**Table of longitudinal speed of sound and density for crystals of the Cu3Au type that contain nickel**

The longitudinal speed of sound and density in this table come from LDA calculations in GPAW and cover 6 crystals of the Cu3Au type that contain nickel. The mean atomic mass column comes from the chemical formula alone.

<table>
<tr><th>crystal</th><th>mean atomic mass (u)</th><th>longitudinal speed of sound (km/s)</th><th>density (g/cm³)</th></tr>
<tr><td>FeNi3</td><td>58.0</td><td>6.57</td><td>9.4</td></tr>
<tr><td>Ni3Ru</td><td>69.3</td><td>6.43</td><td>10.6</td></tr>
<tr><td>Mg3Ni</td><td>32.9</td><td>5.80</td><td>3.3</td></tr>
<tr><td>Ni3Sn</td><td>73.7</td><td>5.75</td><td>10.2</td></tr>
<tr><td>NiW3</td><td>152.6</td><td>4.89</td><td>18.0</td></tr>
<tr><td>Cd3Ni</td><td>99.0</td><td>4.00</td><td>10.1</td></tr>
</table>

Longitudinal speed of sound ranges from 4.00 km/s for Cd3Ni up to 6.57 km/s for FeNi3. Where the mean atomic mass is higher, the longitudinal speed of sound is usually lower. One exception is FeNi3: its mean atomic mass is higher than that of Mg3Ni (58.0 u against 32.9 u), yet its longitudinal speed of sound is higher (6.57 km/s against 5.80 km/s).

With LDA, volumes usually come out slightly too small, which makes the densities slightly too high.